Surface energy, density of states near the Fermi level and work function of films with (10-10) faces

Below are surface energy, density of states near the Fermi level and work function of 9 films with (10-10) faces. All values were calculated in the unnamed plane-wave code with r2SCAN.

| crystal | crystal structure | film | surface energy (J/m²) | DOS within 0.2 eV of the Fermi level (states/eV per atom) | work function (eV) |
|---|---|---|---|---|---|
| Pd(10-10) | hcp | 19.2 Å | 1.56 | 2.0 | 5.191 |
| Nb2Al3Cu(10-10) | P6_3/mmc | 13.3 Å | 2.25 | 0.4 | 4.192 |
| ThRh2(10-10) | P6_3/mmc | 8.1 Å | 1.63 | 0.7 | 3.327 |
| LiC6(10-10) | P6/mmm | 14.9 Å | 4.01 | 0.2 | 5.586 |
| ScOs2(10-10) | P6_3/mmc | 4.5 Å | 2.64 | 1.3 | 3.854 |
| CaLi2(10-10) | P6_3/mmc | 15.9 Å | 0.54 | 0.7 | 2.868 |
| Pt2Si(10-10) | P-62m | 5.6 Å | 1.68 | 0.4 | 5.213 |
| Mo2C(10-10) | P-31m | 9.0 Å | 3.18 | 0.8 | 4.468 |
| WB3(10-10) | R-3m | 6.0 Å | 3.68 | 0.3 | 5.381 |

At 5.586 eV, the work function of LiC6(10-10) is the largest work function in the table. At 2.868 eV, that of CaLi2(10-10) is the smallest work function. In most cases a crystal with a larger work function also has a higher surface energy. The trend does not hold for Pd(10-10) and ScOs2(10-10). Pd(10-10) has the larger work function, 5.191 eV against 3.854 eV, but its surface energy is lower, 1.56 J/m² against 2.64 J/m².